Calculated density, volume per atom and formation energy for a set of crystals of four elements

Using PET-MAD-S 1.6 within UPET 0.3.1, we calculated the density, volume per atom and formation energy of 7 crystals of four elements. The results are collected in the table.

| crystal | structure | density (g/cm³) | volume per atom (Å³) | formation energy (eV/atom) |
|---|---|---|---|---|
| Na2SrGeS4 | I-42m | 2.885 | 24.1 | -1.375 |
| Al2GaBP4 | P3m1 | 2.939 | 18.3 | -0.413 |
| AlIn4As3P2 | C2 | 4.919 | 26.1 | -0.431 |
| Si5Ge3PbC3 | Cm | 5.003 | 16.6 | 0.365 |
| YSc2Ga3N6 | P3m1 | 6.025 | 10.8 | -1.107 |
| ZrMoCS | P-6m2 | 6.828 | 14.1 | -0.918 |
| LiCdAu2Pt4 | Pmmm | 16.756 | 16.0 | -0.194 |

The data indicate an inverse tendency: where the density is higher, the volume per atom is mostly smaller. A counterexample is given by LiCdAu2Pt4 and YSc2Ga3N6. With a density of 16.756 g/cm³, LiCdAu2Pt4 exceeds YSc2Ga3N6 (6.025 g/cm³) in this respect, but its volume per atom, 16.0 Å³, is larger than the 10.8 Å³ found for YSc2Ga3N6. Density depends on both mean atomic mass and volume per atom. In the case of LiCdAu2Pt4 and YSc2Ga3N6, the larger volume per atom of LiCdAu2Pt4 is more than offset by its mean atomic mass of 161.70 u, compared with 39.34 u for YSc2Ga3N6, so that LiCdAu2Pt4 is the denser of the two. The largest volume per atom in the table, 26.1 Å³, belongs to AlIn4As3P2, and the smallest, 10.8 Å³, to YSc2Ga3N6. With density values of 4.919 g/cm³ and 5.003 g/cm³, AlIn4As3P2 and Si5Ge3PbC3 are nearly matched, yet their volume per atom is 26.1 Å³ and 16.6 Å³, respectively.

The present calculations do not address whether each of these crystals can be prepared, and certain of them are purely hypothetical.